# Table: formation energy, mean nearest-neighbour distance and density of crystals of four elements

This table collects calculated formation energy, mean nearest-neighbour distance and density for 8 crystals of four elements. The calculations used LDA and were carried out in GPAW. LDA usually gives volumes slightly smaller than measured, and so densities slightly too high.

| crystal | structure | formation energy (eV/atom) | mean nearest-neighbour distance (Å) | density (g/cm³) |
|---|---|---|---|---|
| Ti2NbAl10W3 | P4mm | -0.23 | 2.699 | 7.04 |
| NaAg2Au2P4 | P-3m1 | 0.03 | 2.384 | 7.00 |
| CoNiSiGe | Pmc2_1 | -0.49 | 2.262 | 7.56 |
| TiRuWC | P6_3mc | -0.37 | 2.224 | 11.76 |
| AlGaAsP | Pmc2_1 | -0.43 | 2.375 | 3.97 |
| Mg4ZnCdO6 | P-3m1 | -2.48 | 2.106 | 5.33 |
| BaCaTi2O6 | P4/mmm | -3.47 | 2.080 | 5.25 |
| Ba2TiSnO6 | Fm-3m | -3.04 | 2.144 | 6.91 |

There is a positive tendency: where the mean nearest-neighbour distance is larger, the formation energy is usually higher. Compare Ti2NbAl10W3 and NaAg2Au2P4: the mean nearest-neighbour distance is 2.699 Å for Ti2NbAl10W3 and 2.384 Å for NaAg2Au2P4, so Ti2NbAl10W3 has the larger mean nearest-neighbour distance. Its formation energy is nevertheless lower, at -0.23 eV/atom against 0.03 eV/atom. Across the table, Ti2NbAl10W3 is at the top end of the mean nearest-neighbour distance range with 2.699 Å, and BaCaTi2O6 is at the bottom end with 2.080 Å.